Calculations with PBE, performed in GPAW 26.7.0, provide the electron affinity and band gap of 17 films that contain germanium, which are shown in the table.

| crystal | crystal structure | film | electron affinity (eV) | band gap (eV) |
|---|---|---|---|---|
| GeSnO4(010) | P2_1/c | 4.7 Å | 6.198 | 1.956 |
| Si3GeO8(010) | Cmmm | 9.1 Å | 5.384 | 2.169 |
| GeO2(0001) | P3_121 | 11.5 Å | 4.984 | 3.316 |
| Si2GeC(100) | Pmn2_1 | 12.4 Å | 4.738 | 0.245 |
| SiGeC(11-20) | P3m1 | 10.0 Å | 4.398 | 0.213 |
| Ge4Se5S3(100) | C2 | 10.2 Å | 4.336 | 1.315 |
| Ge5S4O6(0001) | – | 10 Å, S at the surface | 4.305 | 1.143 |
| Ge2TeS(010) | Cm | 6.0 Å | 4.195 | 0.816 |
| GeSnTeS(11-20) | R3m | 6.3 Å | 4.153 | 0.605 |
| Ge2SnTe2Se(010) | Cm | 8.5 Å | 3.970 | 0.751 |
| SiGe4(100) | C2/m | 11.6 Å, H-capped | 3.769 | 0.870 |
| Si3Ge(001) | C2/m | 13.4 Å, H-capped | 3.738 | 0.999 |
| GeSnS2(010) | Cm | 7.9 Å | 3.721 | 1.050 |
| Ge5Sn(11-20) | P3m1 | 6.3 Å, H-capped | 3.708 | 0.962 |
| SiGe(100) | C2/m | 11.9 Å, H-capped | 3.516 | 0.918 |
| Ge2Sn(11-20) | P3m1 | 4.3 Å, H-capped | 3.455 | 1.505 |
| Cs2GeF6(110) | Fm-3m | 13.0 Å | 2.202 | 5.795 |

The values of band gap span the interval between SiGeC(11-20), at 0.213 eV, and Cs2GeF6(110), at 5.795 eV. In this table, the electron affinity and the band gap show no clear relation to each other.